The table lists the Debye temperature, heat capacity at 300 K, elastic constant C12 and formation energy of 14 crystals that contain nickel, all calculated with PBEsol in VASP.

| crystal | elastic Debye temperature (K) | isobaric heat capacity at 300 K (J/(K·mol of atoms)) | C12 (GPa) | formation energy (eV/atom) |
|---|---|---|---|---|
| TaInNi2 (Heusler) | 310.3 | 24.93 | 176.47 | -0.21 |
| NiRu2Mo (P-6m2) | 461.1 | 24.80 | 211.07 | 0.13 |
| Ni3Pb (Cu3Au type) | 345.1 | 24.80 | 132.12 | 0.10 |
| TlNi2S2 (I4/mmm) | 213.8 | 24.62 | 49.76 | -0.38 |
| ScNi (CsCl type) | 401.1 | 24.50 | 86.07 | -0.50 |
| TiAlNi2 (Heusler) | 481.1 | 23.73 | 153.01 | -0.64 |
| CaNi2Si2 (I4/mmm) | 472.0 | 22.99 | 52.37 | -0.69 |
| LuNi2Si2 (I4/mmm) | 409.9 | 22.83 | 79.31 | -0.89 |
| AlNi (WC type) | 524.7 | 22.83 | 112.77 | -0.48 |
| TiNiGe (half-Heusler) | 493.9 | 22.77 | 108.27 | -0.74 |
| TiNiRuSi2 (I-4m2) | 478.7 | 22.27 | 153.88 | -0.62 |
| ZrNiRuSi2 (I-4m2) | 508.9 | 22.23 | 147.12 | -0.84 |
| LiNi2Si (Heusler) | 515.8 | 21.50 | 145.97 | -0.55 |
| Ni2B (I4/mcm) | 599.9 | 21.24 | 232.22 | -0.35 |

Ni2B has the highest Debye temperature in the table, 599.9 K, and TlNi2S2 has the lowest, at 213.8 K. There is a tendency for the Debye temperature to be lower in crystals whose heat capacity at 300 K is higher. TiAlNi2 and LuNi2Si2 go against the tendency. With 23.73 J/(K·mol of atoms) against 22.83 J/(K·mol of atoms), the heat capacity at 300 K of TiAlNi2 is higher, while its Debye temperature, 481.1 K, is higher than that of LuNi2Si2, 409.9 K. For TlNi2S2 and ScNi, the heat capacities at 300 K almost match at 24.62 J/(K·mol of atoms) and 24.50 J/(K·mol of atoms), yet the Debye temperatures are clearly apart, 213.8 K against 401.1 K.